Maximum atomic spin moment, gap between filled and empty levels and defect formation energy of copper interstitials: calculated values

This table contains 6 copper interstitials. For each, the maximum atomic spin moment, gap between filled and empty levels and defect formation energy were calculated with r2SCAN in GPAW.

| crystal | crystal structure | defect | max. spin moment of an atom (μB) | gap between filled and empty levels (eV) | defect formation energy (eV) |
|---|---|---|---|---|---|
| Si3GeO8 | C2 | Cu interstitial, cell of 25 atoms | 0.33 | 0.734 | 3.15 |
| AlCuCl4 | P-42c | Cu interstitial, cell of 25 atoms | 0.16 | 0.296 | 2.81 |
| CaBr2 | P4_2/mnm | Cu interstitial, cell of 25 atoms | 0.19 | 0.575 | 3.34 |
| Mg2TiGeO6 | R3 | Cu interstitial, cell of 41 atoms | 0.34 | 0.067 | 4.47 |
| ZrHfTiGeO8 | I-4 | Cu interstitial, cell of 25 atoms | 0.71 | 0.228 | 4.84 |
| PbCl2 | fluorite | Cu interstitial, cell of 25 atoms | 0.16 | 0.647 | 2.37 |

Averaged over the 3 crystals that contain germanium, the maximum atomic spin moment is 0.46 μB. For the remaining crystals it is 0.17 μB. As a tendency, the crystals with the higher defect formation energies also have the larger maximum atomic spin moments. The tendency does not hold for the Cu interstitial in CaBr2 compared with the Cu interstitial in Si3GeO8. Although the defect formation energy of the Cu interstitial in CaBr2 is higher, at 3.34 eV against 3.15 eV, its maximum atomic spin moment of 0.19 μB is smaller than the 0.33 μB of the Cu interstitial in Si3GeO8. All defects carry no charge. Their energies refer to exchange of atoms with the pure elements.